# Computed elastic constant C44, elastic constant C11 and elastic constant C12 of crystals that contain zinc

What you see in the table are the elastic constant C44, elastic constant C11 and elastic constant C12 of 10 crystals that contain zinc, calculated with PBE using VASP. Keep in mind that the mean atomic mass comes from the formula, not from the calculations.

```
crystal       structure  C44 (GPa)  C11 (GPa)  C12 (GPa)  mean atomic mass (u)
ZnFe2Co          P4/mmm      118.1        201     150.44                  59.0
TiZn2Ni2Au         P4mm       71.8        141     146.57                  82.2
CaZnO2            P-6m2       60.6        130     100.87                  34.4
ZnS2               Pa-3       45.7         99      56.14                  43.2
Lu2ZnS4          spinel       37.4        104      53.07                  77.7
ZnF2             rutile       32.2        114      82.16                  34.5
Zn3Cd2Te3Se2        R3m       15.5         70      29.81                  96.2
ZnAg2Ge         Heusler       12.7         70      81.31                  88.4
YZnAlPd           F-43m       11.9        117      80.64                  71.9
Rb2CaZnBr6        Fm-3m        9.7         38      16.39                  75.6
```

In general, a higher elastic constant C11 comes with a higher elastic constant C12 in this table, with some exceptions. One pair that breaks the pattern is Lu2ZnS4 and ZnAg2Ge. The elastic constant C11 of Lu2ZnS4 is 104 GPa and that of ZnAg2Ge is 70 GPa, yet the elastic constant C12 of Lu2ZnS4, 53.07 GPa, is lower than the 81.31 GPa of ZnAg2Ge. The elastic constant C12 spans from 16.39 GPa for Rb2CaZnBr6 up to 150.44 GPa for ZnFe2Co.